# Defect formation energy, outward shift of the neighbours and maximum shift of a host atom of point defects in crystals that contain tellurium

The table below lists the defect formation energy, outward shift of the neighbours and maximum shift of a host atom of 18 point defects in crystals that contain tellurium, all calculated with PET-OMAD-S+D3(BJ) in UPET 0.3.1.

\begin{tabular}{lrrrrr}
\hline
crystal & crystal structure & defect & defect formation energy (eV) & mean outward shift of neighbours (Å) & max. shift of a host atom (Å) \\
\hline
BiSb3Te6 & R3m & Te vacancy (site 2 of 6), cell of 29 atoms & 1.479 & -0.15 & 0.16 \\
Sb4Te3Se3 & Cm & Te-on-Sb antisite (site 2 of 4), cell of 30 atoms & 0.687 & 0.03 & 0.09 \\
BiSb3Te5Se & – & Bi-on-Te antisite (site 3 of 5), sheet, cell of 20 atoms & 1.062 & -0.02 & 0.32 \\
Ga4Te3S & P3m1 & S-on-Te antisite (site 3 of 3), −2\% biaxial strain in the (0001) plane, cell of 32 atoms & -0.847 & -0.11 & 0.11 \\
Bi3Te2Se & P3m1 & Se vacancy (site 2 of 2), cell of 35 atoms & 1.692 & -0.26 & 0.26 \\
BiSb3Te4S2 & R3m & S-on-Te antisite (site 3 of 4), cell of 30 atoms & -0.272 & -0.11 & 0.16 \\
Mg4TeSe3 & R3m & Se vacancy (site 2 of 3), −3\% biaxial strain in the (0001) plane, cell of 31 atoms & 4.006 & -0.22 & 0.40 \\
W4TeSe7 & Cm & W vacancy (site 4 of 4), cell of 23 atoms & 3.437 & -0.06 & 0.14 \\
NaSbTeSe & Pmn2\_1 & Na vacancy, cell of 31 atoms & 2.809 & -0.02 & 0.14 \\
Mo2TeSe2S & P3m1 & Te-on-Mo antisite (next to 3 S and 3 Se), cell of 24 atoms & 4.972 & 0.16 & 0.18 \\
Sb4Te3S3 & R3m & S vacancy (site 2 of 3), cell of 29 atoms & 1.688 & -0.14 & 0.20 \\
In4TeSeS2 & P3m1 & Te vacancy, −1.5\% biaxial strain in the (0001) plane, cell of 31 atoms & 1.243 & -0.42 & 0.44 \\
MgCu2GeTe4 & I-4 & Cu vacancy (site 1 of 2), cell of 31 atoms & 0.127 & -0.19 & 0.20 \\
BiSbTe2Se & R3m & Sb-on-Se antisite, cell of 35 atoms & 0.579 & -0.01 & 0.06 \\
SnBiSbTe4 & – & Bi-on-Sb antisite, sheet, cell of 28 atoms & -0.283 & 0.05 & 0.08 \\
Bi6TeSe5 & P3m1 & Se vacancy (site 2 of 5), cell of 35 atoms & 1.621 & -0.32 & 0.32 \\
Sb4Te5Se & P1 & Sb vacancy (site 1 of 4), cell of 29 atoms & 1.210 & -0.08 & 0.25 \\
MoTeSe & P-6m2 & Mo vacancy (next to 6 Te), cell of 23 atoms & 2.539 & -0.10 & 0.15 \\
\hline
\end{tabular}

Across the table, maximum shifts of a host atom run from 0.06 Å for the Sb-on-Se antisite in BiSbTe2Se to 0.44 Å for the Te vacancy in In4TeSeS2. Where the maximum shift of a host atom is larger, the outward shift of the neighbours is usually smaller. One pair that goes against it is the Bi-on-Te antisite in BiSb3Te5Se and the Te vacancy in BiSb3Te6. Although the Bi-on-Te antisite in BiSb3Te5Se has the larger maximum shift of a host atom, 0.32 Å compared with 0.16 Å, its outward shift of the neighbours of -0.02 Å is larger than the -0.15 Å of the Te vacancy in BiSb3Te6.

The energies given are those of neutral defects, where atoms are exchanged with the pure elements.